Band gaps across crystals of two elements

We now look at 11 crystals of two elements. Their band gaps, as given below, come from PBE0@PBE calculations carried out in GPAW. The crystal structures used here had been relaxed beforehand with PBEsol. The mean atomic mass is not a calculated result. It follows directly from the chemical formula.

```
crystal     structure  band gap (eV)  mean atomic mass (u)
YF3             P-3m1         10.744                    36
SiO2         P4_12_12          8.173                    20
CO2          P4_32_12          9.848                    15
BeS       zinc blende          4.717                    21
Be2C     antifluorite          2.542                    10
Na2O     antifluorite          4.184                    21
HfO2             I4/m          6.489                    70
CaF2             Pnma         10.917                    26
CO2              C2/c         10.035                    15
BAs          wurtzite          2.404                    43
InF3             R-3c          7.110                    43
```

In this table, the band gap and the mean atomic mass show no clear relation to each other. Among these crystals, CaF2 has the largest band gap, at 10.917 eV, and BAs the smallest band gap, at 2.404 eV.